The bulk modulus, longitudinal speed of sound and Young's modulus of 9 crystals that contain nickel are tabulated below. I obtained them from calculations with PET-OMat-S, carried out in UPET.

| crystal | bulk modulus (GPa) | longitudinal speed of sound (km/s) | Young's modulus (GPa) |
|---|---|---|---|
| NiRu5 (Pmn2_1) | 279.1 | 6.4 | 382 |
| NiCu2Ir2Ru3 (C222) | 241.2 | 5.2 | 266 |
| Fe4CoNi5Ru2 (I4mm) | 191.7 | 5.8 | 234 |
| MnFeCo2Ni4 (C2/m) | 183.4 | 5.9 | 226 |
| Lu2Fe3NiB4C2 (C222) | 179.9 | 5.8 | 192 |
| FeCoNi (I4mm) | 171.3 | 5.3 | 154 |
| NiPd2PtSi4 (Pm) | 155.3 | 5.3 | 157 |
| Al5CoNi (R3m) | 107.4 | 6.0 | 92 |
| Ni2PCl (P-4m2) | 78.1 | 4.7 | 62 |

NiRu5 has the highest Young's modulus in the table, at 382 GPa, and Ni2PCl the lowest Young's modulus, at 62 GPa. Crystals with a higher bulk modulus tend to have a higher Young's modulus as well, though not in every case. I find that FeCoNi and NiPd2PtSi4 break the tendency. FeCoNi has the higher bulk modulus (171.3 GPa to 155.3 GPa), while its Young's modulus, 154 GPa, is lower than that of NiPd2PtSi4, 157 GPa.